## Tabulated mean nearest-neighbour distance, density of states near the Fermi level, formation energy and density of crystals that contain platinum

Calculations with AM05, carried out in VASP, provide the mean nearest-neighbour distance, density of states near the Fermi level, formation energy and density of the 10 crystals that contain platinum listed below.

```
crystal      structure  mean nearest-neighbour distance (Å)  DOS within 0.2 eV of the Fermi level (states/eV per atom)  formation energy (eV/atom)  density (g/cm³)
TiPt         CsCl type                               2.7153                                                      1.405                      −0.767            13.09
Pt4SiGe          P-6m2                               2.5289                                                      0.471                      −0.376            16.47
AlAgPtRh          Pmmm                               2.6939                                                      0.772                      −0.400            12.38
BaGa3Pt           I4mm                               2.7036                                                      0.486                      −0.639             8.45
PdPt5            P-6m2                               2.7205                                                      1.828                       0.048            20.08
ThPt              Cmcm                               2.9798                                                      0.688                      −1.135            14.89
Ni3PtSi4            Pm                               2.2981                                                      0.263                      −0.646             8.01
Pt2Si            P-62m                               2.4216                                                      0.190                      −0.695            16.24
MgPtSb    half-Heusler                               2.7153                                                      0.412                      −0.677             9.19
TaPtSi2         P4/mmm                               2.6491                                                      0.493                      −0.507            12.57
```

No clear relation between formation energy and density of states near the Fermi level is apparent in this table. The highest formation energy in the table belongs to PdPt5 (0.048 eV/atom). The lowest belongs to ThPt (−1.135 eV/atom).